Minimum direct gaps of crystals that contain potassium

The table below lists the minimum direct gaps of 15 crystals that contain potassium, calculated with rSCAN in GPAW 26.7.0. The crystal structures were relaxed beforehand with a different method, r2SCAN. The mean atomic mass column does not come from the calculations but from the chemical formula.

| crystal | mean atomic mass (u) | minimum direct gap (eV) |
|---|---|---|
| KGaTe2 (I-42d) | 91.01 | 1.78 |
| RbKS3 (Cmc2_1) | 44.15 | 1.68 |
| KBiTe2 (R-3m) | 125.82 | 1.61 |
| K2ICl (P4/mmm) | 60.14 | 4.83 |
| KSrCO3F (P-6m2) | 29.39 | 4.71 |
| KNbSe3 (R3m) | 73.78 | 0.82 |
| KBaTiNbO6 (F-43m) | 41.32 | 2.00 |
| K2Se (antifluorite) | 52.39 | 2.59 |
| KBrO3 (R3m) | 33.40 | 4.06 |
| KSnP (P6_3mc) | 62.93 | 1.18 |
| RbKTe3 (Cmc2_1) | 101.47 | 0.86 |
| KMgSb (P4/nmm) | 61.72 | 1.71 |
| K2Te (antifluorite) | 68.60 | 2.54 |
| K3ScCl6 (Fm-3m) | 37.50 | 4.51 |
| K3SbCl6 (Fm-3m) | 45.18 | 3.66 |

The mean atomic mass and the minimum direct gap mostly move in opposite directions here: when the mean atomic mass is higher, the minimum direct gap tends to be smaller. This does not hold for K2ICl and KBaTiNbO6. Although K2ICl has a higher mean atomic mass, 60.14 u against 41.32 u, its minimum direct gap of 4.83 eV is larger than the 2.00 eV of KBaTiNbO6.